# Calculated gap between filled and empty levels and maximum atomic spin moment of point defects in crystals that contain aluminium

Calculations with r2SCAN in VASP 6.6.1 have given us the gap between filled and empty levels and maximum atomic spin moment of 8 point defects in crystals that contain aluminium, which are set out in the table below.

```
crystal   crystal structure                                      defect  gap between filled and empty levels (eV)  max. spin moment of an atom (μB)
YAlO3                   R32                                    12.5% Ti                                       1.2                              0.78
LaAlO3                 R-3c                                    7.14% Pb                                       0.6                              0.31
AlIn3Se4                  –           Sn-doped, sheet, cell of 24 atoms                                       0.5                              0.15
GaAl3N4                  Pm                   O-doped, cell of 32 atoms                                       0.2                              0.13
Al2SiO5                 P-1                  Mg-doped, cell of 32 atoms                                       0.0                              0.12
Cs3AlF6               Fm-3m  Cs vacancy (6-fold site), cell of 39 atoms                                       0.0                              0.10
Al2Ga3N5              I-4m2                                      25% Zn                                       0.0                              0.14
InAlN2                I-42d                In vacancy, cell of 31 atoms                                       0.0                              0.18
```

If we group together the 3 crystals that contain oxygen, their mean gap between filled and empty levels comes to 0.6 eV, while the other crystals average 0.1 eV. On the whole, crystals with a larger maximum atomic spin moment also tend to have a larger gap between filled and empty levels, although the trend is not without exceptions. Against this trend, the In vacancy in InAlN2 combines a larger maximum atomic spin moment than O-doped GaAl3N4 (0.18 μB versus 0.13 μB) with a gap between filled and empty levels that is smaller (0.0 eV versus 0.2 eV).